Using VASP, the Young's modulus and mean nearest-neighbour distance were calculated at the PBE level for 11 crystals of space group Pmmm that contain silicon, and the values are summarised in the following table.

| crystal | Young's modulus (GPa) | mean nearest-neighbour distance (Å) |
|---|---|---|
| VCoSi2 | 94.88 | 2.490 |
| ZrVSi2 | 137.48 | 2.653 |
| HfVSi2 | 149.50 | 2.634 |
| ZrTaSi2 | 172.88 | 2.669 |
| HfWSiGe | 184.12 | 2.663 |
| Ta2SiGe | 197.14 | 2.626 |
| SiGeSn2O8 | 252.12 | 1.902 |
| Hf2SiSnO8 | 253.46 | 1.982 |
| Hf4SiGeSn2O16 | 256.10 | 1.960 |
| Si2GeSnO8 | 324.61 | 1.858 |
| HfSi2GeO8 | 327.62 | 1.862 |

- Of the crystals considered, HfSi2GeO8 has the highest Young's modulus, at 327.62 GPa, whereas VCoSi2, at 94.88 GPa, has the lowest.
- Broadly speaking, the Young's modulus and the mean nearest-neighbour distance move in opposite directions: where the former is higher, the latter is usually smaller.
- HfWSiGe and VCoSi2 depart from this pattern: with 184.12 GPa against 94.88 GPa, HfWSiGe has the higher Young's modulus, yet its mean nearest-neighbour distance of 2.663 Å is larger than the 2.490 Å found for VCoSi2.
- A further exception is ZrTaSi2: its Young's modulus of 172.88 GPa is higher than that of ZrVSi2 (137.48 GPa), yet its mean nearest-neighbour distance, 2.669 Å, is larger than the 2.653 Å found for ZrVSi2.